### Films with (111) faces compared by surface energy and mean nearest-neighbour distance

Using PET-OMat-S in UPET 0.3.1, we obtained the surface energy and mean nearest-neighbour distance of 13 films with (111) faces. The table shows them.

| crystal | crystal structure | film | surface energy (J/m²) | mean nearest-neighbour distance (Å) |
|---|---|---|---|---|
| Al3Cu(111) | Cu3Au type | 9.1 Å | 0.736 | 2.6888 |
| Mn3Ge(111) | Cu3Au type | 10.4 Å | 1.687 | 2.5568 |
| Pd(111) | fcc | 11.4 Å | 1.264 | 2.7820 |
| Cu(111) | fcc | 4.1 Å | 1.437 | 2.5446 |
| Co(111) | fcc | 15.9 Å | 2.062 | 2.4612 |
| CdPt3(111) | Cu3Au type | 9.2 Å | 1.134 | 2.8057 |
| Rb2S(111) | antifluorite | 9.0 Å | 0.146 | 3.3976 |
| CuAu3(111) | Cu3Au type | 6.9 Å | 0.803 | 2.7951 |
| Au(111) | bcc | 13.1 Å | 0.909 | 2.7834 |
| Fe3Ge(111) | Cu3Au type | 6.2 Å | 1.614 | 2.5270 |
| CoSi2(111) | fluorite | 15.3 Å | 1.276 | 2.3099 |
| Be2B(111) | antifluorite | 7.9 Å | 1.456 | 1.9378 |
| Ni(111) | fcc | 4.1 Å | 2.018 | 2.4240 |

For mean nearest-neighbour distance, Rb2S(111) stands at the top with 3.3976 Å. Be2B(111) stands at the bottom with 1.9378 Å. In most cases, a higher surface energy goes with a smaller mean nearest-neighbour distance. An exception is Mn3Ge(111). Its surface energy of 1.687 J/m² is higher than the 1.276 J/m² of CoSi2(111). Its mean nearest-neighbour distance of 2.5568 Å is larger than the 2.3099 Å of CoSi2(111). Cu(111) and Be2B(111) nearly match in surface energy: 1.437 J/m² against 1.456 J/m². In mean nearest-neighbour distance they do not: 2.5446 Å against 1.9378 Å.